# Computed maximum zone-centre phonon frequency without LO shift and elastic constant C11 across crystals of space group P6_3/mmc

For 8 crystals of space group P6_3/mmc, the maximum zone-centre phonon frequency without LO shift and elastic constant C11 were calculated with MACE-MPA-0 using MACE, and the results are given below.

```
crystal,"max. phonon at Γ, no LO shift (cm⁻¹)",C11 (GPa)
LaC6,1174.3,530.35
Zr4AlN3,504.0,298.41
LiGaC,600.8,216.83
Mn3Si,273.3,200.34
Al,245.4,119.78
SrVS3,359.9,61.94
Li9Pb4,334.9,41.37
KPbAs,111.1,36.14
```

- The elastic constant C11 ranges from 36.14 GPa for KPbAs to 530.35 GPa for LaC6.
- Where the elastic constant C11 is higher, the maximum zone-centre phonon frequency without LO shift is usually higher too.
- Compare Mn3Si and SrVS3: the elastic constant C11 is 200.34 GPa for Mn3Si and 61.94 GPa for SrVS3, yet the maximum zone-centre phonon frequency without LO shift of Mn3Si, 273.3 cm⁻¹, is lower than that of SrVS3, 359.9 cm⁻¹.
- Likewise, Al has a higher elastic constant C11 than Li9Pb4, with 119.78 GPa against 41.37 GPa, and yet the maximum zone-centre phonon frequency without LO shift of Al, at 245.4 cm⁻¹, is lower than the value of 334.9 cm⁻¹ for Li9Pb4.